# Maximum gap near the Fermi level, maximum atomic spin moment, change in volume per atom and distance to the site's neighbours of point defects in crystals that contain oxygen: calculated values

This table contains 15 point defects in crystals that contain oxygen. Their maximum gap near the Fermi level, maximum atomic spin moment, change in volume per atom and distance to the site's neighbours were computed in the unnamed code with r2SCAN+rVV10.

| crystal | crystal structure | defect | max. gap near the Fermi level (eV) | max. spin moment of an atom (μB) | change in volume (%) | mean distance to neighbours (Å) |
|---|---|---|---|---|---|---|
| MnAl2O4 | spinel | Bi-doped, cell of 56 atoms | 2.90 | 3.921 | 2.54 | 2.198 |
| BiFeO3 | R3c | Na-doped, cell of 40 atoms | 0.63 | 3.875 | 0.42 | 2.210 |
| WO3 | P6/mmm | 11.1% Mn | 0.67 | 2.425 | -1.17 | 1.845 |
| LiLa2FeO6 | R-3 | Ca-doped, cell of 40 atoms | 1.17 | 2.409 | -0.66 | 2.615 |
| Ga4CdO7 | C2/c | Ni-doped, cell of 24 atoms | 1.44 | 1.959 | -0.04 | 1.845 |
| HgO | P3_221 | Ni-doped, cell of 24 atoms | 0.73 | 1.615 | -4.18 | 1.944 |
| ZrSiO4 | I4_1/amd | Cr-doped, cell of 48 atoms | 1.82 | 1.552 | 1.04 | 1.738 |
| MoO3 | P2_1/m | In-doped, cell of 32 atoms | 1.00 | 1.518 | 0.69 | 2.091 |
| LiNbO3 | R3c | 12.5% K | 2.00 | 0.829 | 3.62 | 2.487 |
| CrO3 | Ama2 | Cl-doped, cell of 32 atoms | 1.72 | 0.334 | 4.00 | 2.230 |
| YAlO3 | Pnma | Ge-doped, cell of 40 atoms | 4.08 | 0.308 | 2.55 | 2.031 |
| Ta2O5 | Cmmm | Pd-doped, cell of 28 atoms | 1.14 | 0.278 | -0.67 | 1.958 |
| CaTiGeO5 | C2/c | Bi-doped, cell of 32 atoms | 1.28 | 0.273 | 2.29 | 2.089 |
| Y2O3 | C2/m | Sn-doped, cell of 30 atoms | 1.88 | 0.171 | 0.38 | 2.439 |
| TiO2 | Pnma | In-doped, cell of 24 atoms | 2.92 | 0.152 | 4.07 | 2.124 |

The smallest maximum gap near the Fermi level was calculated for Na-doped BiFeO3 and the largest for Ge-doped YAlO3, with values of 0.63 eV and 4.08 eV respectively. Where the maximum gap near the Fermi level is larger, the change in volume per atom is mostly larger too. An exception is found in Pd-doped Ta2O5 and Na-doped BiFeO3: the maximum gap near the Fermi level of Pd-doped Ta2O5 is larger (1.14 eV against 0.63 eV), yet its change in volume per atom is smaller (-0.67 % against 0.42 %). A further exception is found for Sn-doped Y2O3 and Bi-doped CaTiGeO5: the maximum gap near the Fermi level of Sn-doped Y2O3 is larger (1.88 eV against 1.28 eV), yet its change in volume per atom is smaller (0.38 % against 2.29 %).